### Data brief: distance to the site's neighbours and change in volume per atom of point defects in crystals that contain tungsten

This brief records the distance to the site's neighbours and change in volume per atom calculated for 6 point defects in crystals that contain tungsten. All values came from PBE calculations run in GPAW 26.7.0.

```
crystal	crystal structure	defect	mean distance to neighbours (Å)	change in volume (%)
ZrW2	cubic Laves	25% Sc	3.20	-0.3
WGe2	Immm	Ta-doped, +0.8% biaxial strain in the (100) plane, cell of 27 atoms	2.76	0.3
Mn2WSn	Heusler	12.5% Ti	2.68	0.1
W2MoSi6	C222	12.5% Nb	2.65	0.6
W2C	P-31m	P-doped, cell of 27 atoms	2.35	4.0
WO3	P6/mmm	11.1% Ta	1.98	1.1
```

Crystals with a larger change in volume per atom mostly had a smaller distance to the site's neighbours. Ta-doped WGe2 and Mn2WSn with 12.5% Ti went against this tendency. Ta-doped WGe2 had the larger change in volume per atom (0.3 % against 0.1 %), yet its distance to the site's neighbours (2.76 Å) was larger than that of Mn2WSn with 12.5% Ti (2.68 Å). Of all entries, P-doped W2C gave the largest change in volume per atom (4.0 %) and ZrW2 with 25% Sc the smallest (-0.3 %).